## Computed work function and density of states near the Fermi level for films with (100) faces

This section records the work function and density of states near the Fermi level calculated for 11 films with (100) faces. All values came from vdW-DF-cx calculations carried out in SIESTA. These calculations were based on structures that had earlier been relaxed with r2SCAN.

```
crystal          crystal structure    film  work function (eV)  DOS within 0.2 eV of the Fermi level (states/eV per atom)
In2Ag(100)                  I4/mcm  13.6 Å               3.888                                                       0.44
NbAl3(100)                  I4/mmm   9.6 Å               4.154                                                       0.45
RuMo(100)                       C2   3.5 Å               4.041                                                       1.17
NbWSi4(100)                   Cmmm   9.1 Å               4.083                                                       0.55
Mg2Cu2SnSb(100)             Pmn2_1   6.5 Å               3.927                                                       0.49
Si7C(100)                     C2/m  11.2 Å               4.374                                                       0.34
WMo(100)                      C2/m   8.9 Å               4.414                                                       0.82
ZrNi2Si2(100)               I4/mmm   7.5 Å               4.409                                                       0.87
PdPtSi(100)                  I-4m2  10.1 Å               5.077                                                       0.36
TiNiSiGe(100)               Pmn2_1   5.8 Å               4.325                                                       0.81
TiAl(100)                   P4/nmm   8.4 Å               3.555                                                       0.98
```

Of the crystals in the table, PdPtSi(100) had the largest work function, at 5.077 eV, and TiAl(100) the smallest, at 3.555 eV. The work function and the density of states near the Fermi level did not appear to be related in any clear way for these crystals. For Si7C(100) and ZrNi2Si2(100), the work function was close (4.374 eV and 4.409 eV), whereas the density of states near the Fermi level was not: 0.34 states/eV per atom for Si7C(100) and 0.87 states/eV per atom for ZrNi2Si2(100). Averaged over the 5 crystals that contain silicon, the work function was 4.454 eV, and over the remaining ones 3.997 eV.